Ran 10 point defects in crystals that contain nitrogen in the unnamed code with PBEsol. The table lists the resulting distance to the site's neighbours, density of states near the Fermi level and change in volume per atom.

```
crystal    crystal structure                      defect  mean distance to neighbours (Å)  DOS within 0.4 eV of the Fermi level (states/eV per atom)  change in volume (%)
Ti3Nb2CN4                 Cm  Ta-doped, cell of 30 atoms                             2.16                                                      0.398                 −0.02
TiTa2CN2                  Pm                       25% B                             2.22                                                      0.407                  0.82
TiNb2N3                 Cmcm                    12.5% Hf                             2.20                                                      0.385                  0.81
ZrHfTiN3                P3m1  Sn-doped, cell of 24 atoms                             2.24                                                      0.356                  1.59
ZrHfN2                    Pm   C-doped, cell of 24 atoms                             2.26                                                      0.295                  0.63
AlGa3AsN3               P3m1                     16.7% C                             1.99                                                      0.128                  0.48
HfTi3N4                 Cmmm                    8.33% Pb                             2.30                                                      0.415                  4.64
Hf4Ti3N7                R-3m                     14.3% P                             2.55                                                      0.381                  7.20
Ti2N                  rutile                    12.5% Hf                             2.16                                                      0.500                  3.33
Zr2CN                 P4/mmm   S-doped, cell of 32 atoms                             2.48                                                      0.257                  2.77
```

Sorting by distance to the site's neighbours roughly sorts by change in volume per atom too. A larger distance to the site's neighbours mostly goes with a larger change in volume per atom. Compare C-doped ZrHfN2 and Ti2N with 12.5% Hf. C-doped ZrHfN2 has the larger distance to the site's neighbours, 2.26 Å against 2.16 Å. But its change in volume per atom is smaller, 0.63 % against 3.33 %. Largest value of change in volume per atom is for Hf4Ti3N7 with 14.3% P (7.20 %). Smallest is for Ta-doped Ti3Nb2CN4 (−0.02 %). 4 crystals contain hafnium. Their mean change in volume per atom is 3.52 %. The others average 1.36 %.